Results for crystals of space group Pm-3m: volume per atom and density

The table lists the volume per atom and density of 10 crystals of space group Pm-3m, calculated with rev-vdW-DF2 in VASP 6.6.1. Values of mean atomic mass follow from each formula and are not outputs of the calculations.

| crystal | volume per atom (Å³) | density (g/cm³) | mean atomic mass (u) |
|---|---|---|---|
| Si | 16.300 | 2.861 | 28.09 |
| Na4Br3Cl | 25.162 | 3.029 | 45.89 |
| P | 14.648 | 3.511 | 30.97 |
| Ti3AlC | 14.417 | 4.206 | 36.52 |
| GeSn3Se4 | 26.077 | 5.927 | 93.08 |
| Zr3VC4 | 12.033 | 6.428 | 46.58 |
| Te | 32.360 | 6.548 | 127.60 |
| Zr4C3N | 12.705 | 6.779 | 51.87 |
| Sb | 29.757 | 6.795 | 121.76 |
| Pb4TeSe3 | 30.793 | 8.044 | 149.16 |

As a tendency, the density grows with the mean atomic mass across these crystals. The tendency does not hold for Na4Br3Cl and P. With 45.89 u against 30.97 u, Na4Br3Cl leads in mean atomic mass, while its density of 3.029 g/cm³ is lower than the 3.511 g/cm³ of P. The lower density of Na4Br3Cl compared with P comes from its volume per atom, 25.162 Å³ against 14.648 Å³. Its atoms are heavier, but in the ratio of mean atomic mass to volume per atom the volume difference dominates. Almost the same mean atomic mass (45.89 u for Na4Br3Cl, 46.58 u for Zr3VC4) goes with a clearly different density (3.029 g/cm³ against 6.428 g/cm³).